For 11 point defects in crystals that contain oxygen, the maximum gap near the Fermi level, distance to the site's neighbours and change in volume per atom were calculated with PBEsol. The calculations were run in VASP 6.6.1, and the results are collected in the table below.

<table>
<tr><th>crystal</th><th>crystal structure</th><th>defect</th><th>max. gap near the Fermi level (eV)</th><th>mean distance to neighbours (Å)</th><th>change in volume (%)</th></tr>
<tr><td>Zn3AlGaO6</td><td>R3m</td><td>Si-doped, cell of 44 atoms</td><td>1.193</td><td>1.737</td><td>-0.822</td></tr>
<tr><td>Ta2O5</td><td>Pbam</td><td>25% W</td><td>2.557</td><td>1.892</td><td>-0.223</td></tr>
<tr><td>Li2NbBiO6</td><td>R3</td><td>Re-doped, cell of 40 atoms</td><td>0.823</td><td>1.914</td><td>1.427</td></tr>
<tr><td>SnSiO4</td><td>P-42_1m</td><td>Ti-doped, cell of 24 atoms</td><td>1.742</td><td>1.963</td><td>-2.017</td></tr>
<tr><td>AlGaIn2O6</td><td>P-6m2</td><td>16.7% F</td><td>0.887</td><td>1.970</td><td>6.428</td></tr>
<tr><td>Ba2TiSnO6</td><td>Fm-3m</td><td>Ga-doped, cell of 40 atoms</td><td>3.006</td><td>2.049</td><td>-1.010</td></tr>
<tr><td>Mg3ZnO4</td><td>Cm</td><td>12.5% F</td><td>1.792</td><td>2.211</td><td>4.182</td></tr>
<tr><td>MgGeO3</td><td>R-3</td><td>S-doped, cell of 40 atoms</td><td>2.987</td><td>2.257</td><td>3.726</td></tr>
<tr><td>Al2O3</td><td>C2/m</td><td>Pb-doped, cell of 30 atoms</td><td>2.731</td><td>2.282</td><td>6.041</td></tr>
<tr><td>Cu5Ag3O4</td><td>Cm</td><td>10% Pb</td><td>0.395</td><td>2.344</td><td>4.441</td></tr>
<tr><td>LaAuO2</td><td>P6_3/mmc</td><td>25% Cd</td><td>1.657</td><td>2.354</td><td>-3.271</td></tr>
</table>

No clear trend connects the maximum gap near the Fermi level with the change in volume per atom here. The maximum gap near the Fermi level ranges from 0.395 eV for Cu5Ag3O4 with 10% Pb to 3.006 eV for Ga-doped Ba2TiSnO6. The maximum gap near the Fermi level hardly separates Ga-doped Ba2TiSnO6 (3.006 eV) from S-doped MgGeO3 (2.987 eV). The change in volume per atom does, with -1.010 % against 3.726 %.